The table below lists the distance to the site's neighbours and substitution energy of 6 point defects in crystals that contain sulfur, which I calculated with BEEF-vdW in VASP.

```
crystal    crystal structure                            defect  mean distance to neighbours (Å)  substitution energy (eV)
ZnS              zinc blende        Bi-doped, cell of 32 atoms                            2.647                       3.9
Cu3SbS4                I-42m        Bi-doped, cell of 32 atoms                            2.640                       0.2
ZnCu2GeS4              I-42m        Si-doped, cell of 40 atoms                            2.170                      −0.8
ZrHfTaS6                   –  P-doped, sheet, cell of 27 atoms                            2.527                       1.8
Co5NiS8                F-43m        Cu-doped, cell of 56 atoms                            2.261                       0.2
Cu2ZnSnS4                I-4        Ga-doped, cell of 40 atoms                            2.344                       0.7
```

I find the largest distance to the site's neighbours for Bi-doped ZnS, at 2.647 Å, and the smallest for Si-doped ZnCu2GeS4, at 2.170 Å. As a rough rule, the larger the distance to the site's neighbours, the higher the substitution energy, with some exceptions. I would point to Bi-doped Cu3SbS4 and Ga-doped Cu2ZnSnS4 as a case that goes against this. Although Bi-doped Cu3SbS4 has the larger distance to the site's neighbours (2.640 Å, compared with 2.344 Å), its substitution energy (0.2 eV) is lower than that of Ga-doped Cu2ZnSnS4 (0.7 eV).

For the defect energies, atoms are exchanged with the pure elements, and the defects are neutral.